For 11 crystals of space group Pmn2_1, the table lists Young's modulus, lattice parameter a and formation energy as calculated at the LDA level in CP2K. Unlike the other columns, the mean atomic mass is fixed by the formula.

| crystal | mean atomic mass (u) | Young's modulus (GPa) | a (Å) | formation energy (eV/atom) |
|---|---|---|---|---|
| Bi2PICl2 | 108 | 25.6 | 4.12 | -0.589 |
| In2PBr | 85 | 30.6 | 3.79 | -0.386 |
| Cd2TeS | 96 | 45.5 | 4.33 | -0.498 |
| In2TeS | 97 | 46.9 | 4.17 | -0.429 |
| Cd2SeS | 84 | 47.7 | 4.18 | -0.597 |
| GaAlSb2 | 85 | 82.4 | 4.29 | -0.162 |
| Al2SbAs | 63 | 93.0 | 4.15 | -0.326 |
| Al2AsP | 40 | 116.1 | 3.91 | -0.565 |
| MgZnO2 | 30 | 116.3 | 3.22 | -2.174 |
| Ge7C | 65 | 144.0 | 3.76 | 0.346 |
| ZrTiN | 51 | 278.9 | 3.12 | -1.587 |

Where the Young's modulus is higher, the mean atomic mass tends to be lower. In2TeS and In2PBr go against this: In2TeS has the higher Young's modulus of the two (46.9 GPa against 30.6 GPa), yet its mean atomic mass is higher (97 u against 85 u).

ZrTiN has the highest Young's modulus in the table, at 278.9 GPa, and Bi2PICl2 the lowest, at 25.6 GPa. Among the 3 entries that contain sulfur, the Young's modulus averages 46.7 GPa. The remaining crystals average 110.9 GPa.